We ran PET-MAD-S 1.6 calculations in UPET for 13 crystals of space group P6_3mc that contain germanium and report their formation energy, volume per atom and density in the following table.

```
crystal    formation energy (eV/atom)  volume per atom (Å³)  density (g/cm³)
CaGa2GeTe                       -0.54                 26.20            4.814
Ge3Sn                            0.06                 26.14            5.345
ZnTlGe                           0.18                 25.39            7.463
CaGe2                           -0.56                 23.52            4.361
LiTlGe                          -0.07                 22.23            7.069
SiGe3                            0.01                 22.13            4.614
SiGe                             0.02                 21.41            3.906
LuAuGe                          -0.79                 19.70           12.489
ScAuGe                          -0.78                 18.67            9.325
LuPdGe                          -0.96                 18.57           10.551
TaGeC2                           0.26                 13.24            8.707
TiGeC2                           0.06                 12.59            4.766
Si2GeC3                         -0.10                 10.88            4.194
```

Of all entries, CaGa2GeTe has the largest volume per atom (26.20 Å³), while Si2GeC3 has the smallest (10.88 Å³). The formation energy does not follow the volume per atom in any clear way in this set. Compare CaGa2GeTe (volume per atom 26.20 Å³, formation energy -0.54 eV/atom) with Ge3Sn (volume per atom 26.14 Å³, formation energy 0.06 eV/atom): close in the first, clearly apart in the second.